Computed formation energy and mean nearest-neighbour distance for crystals of space group P3m1

Runs in VASP 6.6.1 with rev-vdW-DF2 gave the formation energy and mean nearest-neighbour distance of the 13 crystals of space group P3m1 listed in the table. Unlike the other columns, the mean atomic mass followed directly from the formula.

```
crystal,formation energy (eV/atom),mean atomic mass (u),mean nearest-neighbour distance (Å)
CdPbSbCl,-0.17,119.20,2.96
Ge2SbPTe5,-0.02,104.00,2.93
W2Sn2Te5Se3,-0.06,123.33,2.79
GeBiSb3S7,-0.37,72.61,2.72
In4Se3S,-0.51,91.03,2.64
Ti2Sn3Se5S5,-0.74,67.13,2.59
PtWTe2S2,-0.31,116.37,2.58
P4IN,0.27,44.13,2.30
Si7GeC4,0.16,26.44,1.98
NbSiC2,0.06,36.25,1.97
B2TeC,0.78,40.31,1.80
In3B3PN5,0.03,39.82,1.78
AlB5PN5,-0.55,15.17,1.62
```

The table showed a tendency for the mean nearest-neighbour distance to be larger in crystals whose mean atomic mass was higher. One case ran the other way: PtWTe2S2, with the higher mean atomic mass (116.37 u against 72.61 u for GeBiSb3S7), had a mean nearest-neighbour distance of 2.58 Å, smaller than the 2.72 Å of GeBiSb3S7. Another exception was found for B2TeC and Si7GeC4. B2TeC showed a higher mean atomic mass than Si7GeC4, 40.31 u against 26.44 u, while its mean nearest-neighbour distance was smaller, 1.80 Å against 1.98 Å. Of the crystals in the table, CdPbSbCl had the largest mean nearest-neighbour distance (2.96 Å) and AlB5PN5 the smallest mean nearest-neighbour distance (1.62 Å).

Whether every one of these crystals can actually be made was not settled by the calculations, and some are known only on paper.